### Crystals of space group P3m1 that contain tellurium, calculated band gaps

The band gaps of 11 crystals of space group P3m1 that contain tellurium were calculated with MS2 in VASP 6.6.1 and are listed below. Structures: relaxed with PBE before these calculations. Unlike the other columns, the mean atomic mass is not a result of the calculations but of the formula.

| crystal | band gap (eV) | mean atomic mass (u) |
|---|---|---|
| AuBiTe2 | 0.00 | 165.3 |
| BaHg2TeC | 0.00 | 135.6 |
| CuBiTe2 | 0.00 | 131.9 |
| Hg5PbTe5Se | 0.00 | 160.6 |
| HgCdTe2 | 0.00 | 142.1 |
| BaCd2TeC | 0.18 | 100.4 |
| Cd2TeSe | 0.49 | 107.8 |
| CdPbTe2 | 0.67 | 143.7 |
| Cd5PbTe5Se | 0.69 | 123.9 |
| NaBiTe2 | 1.00 | 121.8 |
| MgZn5Cd2Te8 | 1.16 | 99.8 |

Band gap and mean atomic mass mostly run opposite: a larger band gap usually means a lower mean atomic mass. An exception: the band gap of CdPbTe2 is larger than that of CuBiTe2 (0.67 eV against 0.00 eV), but its mean atomic mass is higher (143.7 u against 131.9 u). Mean band gap: 0.00 eV for the 3 crystals that contain mercury, 0.52 eV for the rest.